## Computed elastic constant C44, formation energy and elastic constant C13 for a set of crystals of space group P3m1

Each row of the table corresponds to one of 11 crystals of space group P3m1 and gives its elastic constant C44, formation energy and elastic constant C13. The values were calculated with PET-OMAD-S using UPET 0.3.1.

| crystal | C44 (GPa) | formation energy (eV/atom) | C13 (GPa) |
|---|---|---|---|
| CsAu3IN | 6.89 | 0.098 | 6 |
| Hg8SeS7 | 11.28 | −0.187 | 42 |
| ZnBeHgTe3 | 14.47 | −0.239 | 32 |
| MoGeC2 | 16.07 | 0.531 | 146 |
| Tl2Pt4P3I3 | 21.94 | −0.264 | 28 |
| Al4SbAs3 | 27.55 | −0.325 | 34 |
| Ga2BSbAs2 | 37.30 | −0.048 | 36 |
| Al6PN5 | 82.65 | −1.190 | 100 |
| WSiN2 | 120.37 | −0.699 | 139 |
| HfTiWN3 | 181.53 | −1.281 | 271 |
| ZrTaWC3 | 210.60 | −0.551 | 213 |

As a rule, though not without exceptions, the crystals whose elastic constant C13 is higher are also those whose elastic constant C44 is higher. Set against Tl2Pt4P3I3, Hg8SeS7 breaks the pattern: with 42 GPa its elastic constant C13 is higher than the 28 GPa of Tl2Pt4P3I3, but with 11.28 GPa its elastic constant C44 is lower than the 21.94 GPa of Tl2Pt4P3I3.